### Calculated bulk modulus and formation energy of crystals of three elements

The table below lists the bulk modulus and formation energy of 10 crystals of three elements, calculated with PBEsol in the unnamed code.

| crystal | bulk modulus (GPa) | formation energy (eV/atom) |
|---|---|---|
| Cs3KF4 (Pm-3m) | 26.49 | −2.6444 |
| Mg2TaPt3 (P4/mmm) | 162.48 | −0.7625 |
| V6SiSn (Pm-3) | 190.15 | −0.2924 |
| TiFe2O4 (spinel) | 192.25 | −1.8586 |
| GaInS3 (C2/m) | 63.15 | −0.5341 |
| PdPtBr4 (Pc) | 10.85 | −0.4102 |
| YTiSn (P4/nmm) | 83.48 | −0.5900 |
| Ge2SnPb (Pmm2) | 45.67 | 0.1845 |
| AuPd2Sn (P3m1) | 127.27 | −0.0182 |
| RuWO4 (P-42_1m) | 290.11 | −1.6669 |

No clear connection between the bulk modulus and the formation energy can be discerned in these data. With values of 190.15 GPa and 192.25 GPa, V6SiSn and TiFe2O4 are nearly alike in bulk modulus, whereas their formation energy of −0.2924 eV/atom and −1.8586 eV/atom sets them clearly apart.